This brief covers 9 crystals of space group I4/mmm that contain oxygen. Their minimum direct gap and mean nearest-neighbour distance, as listed in the table, were calculated with r2SCAN+rVV10 in VASP.

| crystal | minimum direct gap (eV) | mean nearest-neighbour distance (Å) |
|---|---|---|
| Bi2SeO2 | 1.8 | 2.505 |
| Sc2SeO2 | 2.5 | 2.283 |
| Zr4GeO10 | 0.8 | 2.170 |
| La2MgO4 | 2.9 | 2.127 |
| BaLi2Ta2O7 | 3.0 | 2.044 |
| SrLi2Ta2O7 | 3.1 | 2.031 |
| Lu2MgO4 | 4.0 | 1.998 |
| BaO2 | 2.6 | 1.893 |
| MgSc2O4 | 3.5 | 1.889 |

The table shows minimum direct gap and mean nearest-neighbour distance moving in opposite directions: where the minimum direct gap is larger, the mean nearest-neighbour distance is mostly smaller. The tendency does not hold for BaLi2Ta2O7 and BaO2. Although BaLi2Ta2O7 has a larger minimum direct gap (3.0 eV, against 2.6 eV for BaO2), its mean nearest-neighbour distance of 2.044 Å is larger than the 1.893 Å of BaO2.